The following table covers 13 crystals of space group I4/mcm. It shows their calculated volume per atom, formation energy and density, obtained with MACE-MPA-0 in MACE 0.3.16. Unlike the other columns, the mean atomic mass was not computed. It is simply read off from the formula.

| crystal | volume per atom (Å³) | formation energy (eV/atom) | mean atomic mass (u) | density (g/cm³) |
|---|---|---|---|---|
| SrSnO3 | 13.7 | -2.3750 | 51 | 6.16 |
| SrRuO3 | 12.5 | -1.9188 | 47 | 6.26 |
| BaHfS3 | 24.7 | -1.8383 | 82 | 5.54 |
| GaInO3 | 11.3 | -1.6143 | 47 | 6.86 |
| Zr2Ir | 20.4 | -0.6582 | 125 | 10.15 |
| InSe | 29.3 | -0.4559 | 97 | 5.49 |
| PbSe2 | 27.4 | -0.3376 | 122 | 7.36 |
| Na2Au | 26.0 | -0.2856 | 81 | 5.16 |
| PdPb2 | 24.3 | -0.2142 | 174 | 11.86 |
| SnS2 | 22.9 | -0.1974 | 61 | 4.41 |
| Al2Cu | 14.9 | -0.1546 | 39 | 4.36 |
| AgAs2 | 19.8 | 0.2771 | 86 | 7.22 |
| Co2Ru | 12.8 | 0.5260 | 73 | 9.44 |

For the volume per atom, the two ends of the range are InSe and GaInO3. InSe sits at the top with 29.3 Å³, and GaInO3 sits at the bottom with 11.3 Å³. Most crystals with a higher mean atomic mass also have a larger volume per atom. This is a tendency, not a strict rule. Zr2Ir and Na2Au go against this tendency. Zr2Ir has the higher mean atomic mass of the two (125 u and 81 u), but its volume per atom of 20.4 Å³ is smaller than that of Na2Au, which is 26.0 Å³. PdPb2 and InSe also go against the tendency. With 174 u, the mean atomic mass of PdPb2 is higher than the 97 u of InSe. Its volume per atom, however, is smaller, at 24.3 Å³ compared with 29.3 Å³.